# Crystals of space group R-3 compared by maximum atomic spin moment and band gap

Listed are 6 crystals of space group R-3 together with their maximum atomic spin moment and band gap. The values were calculated in VASP with r2SCAN+rVV10. The structural parameters on which these values rest were obtained in an earlier relaxation with rev-vdW-DF2. The mean atomic mass in the table is not a result of the calculations but follows directly from the chemical formula.

```
crystal   mean atomic mass (u)  max. spin moment of an atom (μB)  band gap (eV)
Ag2ReCl6                  68.3                               2.4            1.3
CrCl3                     39.6                               3.0            2.4
CrBr3                     72.9                               3.0            1.9
CrSiTe3                   92.6                               3.3            0.5
MnPTe3                    93.7                               3.4            0.0
FeBr3                     73.9                               3.9            0.8
```

- For most pairs of crystals in the table, the one with the larger maximum atomic spin moment also has the higher mean atomic mass.
- An exception is CrCl3 compared with Ag2ReCl6: its maximum atomic spin moment is larger, 3.0 μB against 2.4 μB, yet its mean atomic mass, 39.6 u, is lower than the 68.3 u of Ag2ReCl6.
- Among the crystals listed, FeBr3 has the largest maximum atomic spin moment, at 3.9 μB, and Ag2ReCl6 the smallest, at 2.4 μB.